### Net spin moments per atom of crystals that contain iron

The net spin moments per atom given here for 9 crystals that contain iron are results of r2SCAN+rVV10 calculations run in VASP 6.6.1. The crystal structures had been relaxed beforehand with a different method, rev-vdW-DF2. The mean atomic mass follows from the chemical formula alone.

| crystal | mean atomic mass (u) | net moment per atom (μB) |
|---|---|---|
| LiFeH4 (Cmmm) | 11.1 | 0.31 |
| FeCuO4 (Amm2) | 30.6 | 0.41 |
| FeCl2 (C2/m) | 42.2 | 0.00 |
| FeCl2 (fluorite) | 42.2 | 1.33 |
| Fe2PCl (P4mm) | 44.5 | 1.30 |
| Fe2TeSe (P4mm) | 79.6 | 1.21 |
| FeCuTeSe (Pmm2) | 81.5 | 0.94 |
| FeTe (Cmme) | 91.7 | 0.00 |
| ZnFeTe2 (P-4m2) | 94.1 | 0.00 |

The net spin moment per atom and the mean atomic mass appear unrelated across these crystals.